Calculations with PBEsol in VASP 6.6.1 provided the density and mean nearest-neighbour distance of the 18 crystals that contain antimony in the table. Unlike the other columns, the mean atomic mass was derived from the formula.

```
crystal              density (g/cm³)  mean atomic mass (u)  mean nearest-neighbour distance (Å)
GaBSbN3 (Cm)                   6.213                 40.72                                 1.72
Na2Zn2SbP (P4mm)               4.332                 54.91                                 2.73
GaSb2N3 (Cm)                   6.040                 59.21                                 1.99
Ga5Sb2P3 (R3m)                 4.871                 68.51                                 2.41
Ga3SbAsP (Pm)                  5.139                 72.80                                 2.42
Ni3Sb (Pmmn)                   9.961                 74.46                                 2.55
Ga2Sb3As2P3 (R3m)              4.661                 74.75                                 2.49
ScBSb2 (Amm2)                  6.027                 74.82                                 2.40
Ga2In2SbAs2P (Pmm2)            5.344                 83.96                                 2.50
Ga4Sb3P (P-4m2)                5.341                 84.39                                 2.55
MgGeSb2 (I-42d)                4.534                 85.11                                 2.69
Ga3InB2Sb6 (P3m1)              5.803                 89.68                                 2.48
In5SbAs3P (Cm)                 5.482                 95.16                                 2.62
BaSiSb2 (P3m1)                 4.995                102.23                                 2.77
In5Sb2As3 (C2)                 5.635                104.24                                 2.68
GaInSb2 (P4/mmm)               6.970                107.02                                 2.93
In6Sb5P (Pm)                   5.579                110.72                                 2.73
AlIn6Sb7 (R3m)                 5.491                112.02                                 2.79
```

A larger mean nearest-neighbour distance is mostly accompanied by a higher mean atomic mass in this table. Compared with Ga3InB2Sb6, Na2Zn2SbP has a larger mean nearest-neighbour distance (2.73 Å against 2.48 Å) and nevertheless a lower mean atomic mass (54.91 u against 89.68 u). For Na2Zn2SbP and BaSiSb2, the mean nearest-neighbour distance differs only slightly (2.73 Å against 2.77 Å), whereas the mean atomic mass differs considerably (54.91 u against 102.23 u). The largest mean nearest-neighbour distance in the table is found for GaInSb2, with 2.93 Å. The smallest mean nearest-neighbour distance is that of GaBSbN3, with 1.72 Å.